Formation energy, density and volume per atom for a set of crystals of space group P4mm that contain copper

We calculated the formation energy, density and volume per atom of 12 crystals of space group P4mm that contain copper with PET-OMAD-S, using UPET. The results are collected in the table. The mean atomic mass column needs no calculation, since it follows from the formula alone.

| crystal | formation energy (eV/atom) | density (g/cm³) | mean atomic mass (u) | volume per atom (Å³) |
|---|---|---|---|---|
| Ta2CuRu | -0.11 | 14.51 | 132 | 15.07 |
| InCuSn | 0.10 | 8.07 | 99 | 20.39 |
| Cu3Te2 | -0.01 | 7.86 | 89 | 18.84 |
| CuRuMo2 | 0.22 | 10.62 | 89 | 13.94 |
| Cu2PbAsP | 0.08 | 7.21 | 88 | 20.27 |
| Rb2Cu2TeSe | -0.51 | 5.34 | 84 | 26.13 |
| Al7Cu3Ir2Ru2 | -0.57 | 8.77 | 69 | 13.07 |
| K2Cu2TeSe | -0.54 | 4.71 | 69 | 24.18 |
| ZnCu | -0.08 | 8.65 | 64 | 12.38 |
| Na2Cu2TeSe | -0.50 | 5.18 | 63 | 20.30 |
| Li2Cu2TeSe | -0.58 | 5.65 | 58 | 17.02 |
| TiAlCu2 | -0.21 | 6.25 | 50 | 13.41 |

The volume per atom ranges from 12.38 Å³ for ZnCu to 26.13 Å³ for Rb2Cu2TeSe. On the whole, a higher density goes together with a smaller volume per atom in this table. The tendency does not hold for InCuSn and Li2Cu2TeSe. With 8.07 g/cm³ against 5.65 g/cm³, InCuSn has the higher density, but with 20.39 Å³ against 17.02 Å³, its volume per atom is larger. Why is InCuSn denser than Li2Cu2TeSe when its volume per atom is larger? Density is the mean atomic mass divided by the volume per atom, and the mean atomic mass of InCuSn is 99 u, compared with 58 u for Li2Cu2TeSe. The heavier atoms more than make up for the larger volume.

Keep in mind that such calculations cannot tell us whether every one of these crystals can actually be made. Some are known only on paper.